# The ionisation energy and mean nearest-neighbour distance of sheets that contain selenium

The ionisation energy and mean nearest-neighbour distance of 9 sheets that contain selenium are shown below. They were computed with SIESTA at the vdW-DF-C09 level.

```
crystal   ionisation energy (eV)  mean nearest-neighbour distance (Å)
GeSe                         4.6                                2.562
SrSbSe2F                     5.0                                2.606
MoSe2                        5.5                                2.547
WMoSe4                       5.5                                2.550
WSeS                         5.5                                2.458
ZrHf2Se6                     5.6                                2.669
PtSe2                        5.8                                2.536
In2SeS                       6.3                                2.581
Sn3Se2S4                     6.3                                2.632
```

In this table, the mean nearest-neighbour distance and the ionisation energy show no clear relation.